## Distance to the site's neighbours and change in volume per atom across a set of point defects in crystals that contain cadmium

For 10 point defects in crystals that contain cadmium we list here the distance to the site's neighbours and change in volume per atom, which were obtained from calculations with PBEsol, carried out in VASP.

| crystal | crystal structure | defect | mean distance to neighbours (Å) | change in volume (%) |
|---|---|---|---|---|
| CdAs2 | I4_122 | 25% Bi | 2.87 | 6.407 |
| Cd2TeSe | Pmn2_1 | 25% I | 3.03 | 3.126 |
| ZnCdHgSe3 | Imm2 | Bi-doped, cell of 30 atoms | 2.84 | 2.222 |
| CdCuSe2 | R3m | 7.14% Cl | 2.72 | 1.542 |
| HgCdSe2 | P3m1 | 11.1% In | 2.63 | 0.730 |
| Zn2Cd5S7 | R3m | 4.76% As | 2.57 | 0.470 |
| Cd3Te2Se | Imm2 | 25% Sb | 2.76 | -0.656 |
| CdCuAgSiTe4 | I-4 | Au-doped, cell of 40 atoms | 2.72 | -0.997 |
| Zn2CdSe3 | P3m1 | Cu-doped, cell of 24 atoms | 2.41 | -1.143 |
| HgCdTe2 | P3m1 | Zn-doped, cell of 36 atoms | 2.66 | -1.181 |

The distances to the site's neighbours range from 2.41 Å for Cu-doped Zn2CdSe3 up to 3.03 Å for Cd2TeSe with 25% I. The change in volume per atom and the distance to the site's neighbours tend to go together: where the change in volume per atom is larger, the distance to the site's neighbours is mostly larger as well.

The tendency does not hold everywhere. Compared with Au-doped CdCuAgSiTe4, HgCdSe2 with 11.1% In has the larger change in volume per atom (0.730 % against -0.997 %) but a distance to the site's neighbours that is smaller, 2.63 Å against 2.72 Å. Zn2Cd5S7 with 4.76% As and Zn-doped HgCdTe2 form another such case. The change in volume per atom of Zn2Cd5S7 with 4.76% As (0.470 %) is larger than that of Zn-doped HgCdTe2 (-1.181 %), and still the distance to the site's neighbours of Zn2Cd5S7 with 4.76% As is smaller, at 2.57 Å compared with 2.66 Å. A mean distance to the site's neighbours of 2.61 Å is found for the 3 crystals that contain zinc, and of 2.77 Å for the rest.